### Table of density and Poisson's ratio for crystals of two elements

PBEsol calculations in Quantum ESPRESSO supply the density and Poisson's ratio for the 8 crystals of two elements of this table. Unlike the other columns, the mean atomic mass follows directly from the formula.

| crystal | structure | mean atomic mass (u) | density (g/cm³) | Poisson's ratio |
|---|---|---|---|---|
| ZrTe | WC type | 109.4 | 7.76 | 0.257 |
| HfS2 | Fd-3m | 80.9 | 6.01 | 0.219 |
| TaSi2 | P6_222 | 79.0 | 9.19 | 0.193 |
| ScAg | CsCl type | 76.4 | 6.57 | 0.350 |
| ZnNi | P4/mmm | 62.0 | 9.01 | 0.318 |
| GeS | rock salt | 52.3 | 4.58 | 0.200 |
| Ga4C3 | R-3m | 45.0 | 6.10 | 0.220 |
| MnB2 | P6/mmm | 25.5 | 5.78 | 0.231 |

The Poisson's ratio ranges from 0.193 for TaSi2 to 0.350 for ScAg. In this table, the density and the Poisson's ratio show no clear relation. A near match in density (9.19 g/cm³ for TaSi2, 9.01 g/cm³ for ZnNi) comes with a clear gap in Poisson's ratio (0.193 against 0.318).